The following values of mean nearest-neighbour distance and density for 9 crystals that contain gold are calculated, not measured. The calculations used PBE as implemented in VASP. The mean atomic mass is not a calculated result but follows directly from the formula.

| crystal | mean nearest-neighbour distance (Å) | density (g/cm³) | mean atomic mass (u) |
|---|---|---|---|
| Cs2AlAuI6 (P4/mmm) | 3.087 | 5.09 | 125.1 |
| AuSn (P3m1) | 2.892 | 10.40 | 157.8 |
| AgAu (CsCl type) | 2.861 | 14.04 | 152.4 |
| InAu2PdSn (P3m1) | 2.774 | 11.27 | 146.8 |
| Zn6AgAu (R-3m) | 2.709 | 9.27 | 87.1 |
| Ni4AgAuSn2 (P4/mmm) | 2.681 | 10.84 | 97.1 |
| BaAu4P2 (R-3m) | 2.674 | 10.90 | 141.0 |
| Zn2InAuSe4 (I-42m) | 2.537 | 6.05 | 94.8 |
| SrAu2O4 (I4_1/a) | 2.115 | 8.89 | 77.9 |

Of the crystals listed, Cs2AlAuI6 has the largest mean nearest-neighbour distance (3.087 Å) and SrAu2O4 the smallest (2.115 Å). The mean atomic mass and the mean nearest-neighbour distance tend to go up and down together across the table.

Compare Cs2AlAuI6 and AgAu: the mean nearest-neighbour distance is larger for Cs2AlAuI6 (3.087 Å as opposed to 2.861 Å), yet the mean atomic mass of Cs2AlAuI6 is lower, at 125.1 u against 152.4 u. Another exception is Zn6AgAu, whose mean nearest-neighbour distance of 2.709 Å is larger than the 2.674 Å of BaAu4P2, while its mean atomic mass of 87.1 u is nonetheless lower than that of BaAu4P2, which is 141.0 u. The mean nearest-neighbour distance of Ni4AgAuSn2, 2.681 Å, is close to that of BaAu4P2, 2.674 Å. Their mean atomic mass, however, is quite different, at 97.1 u and 141.0 u.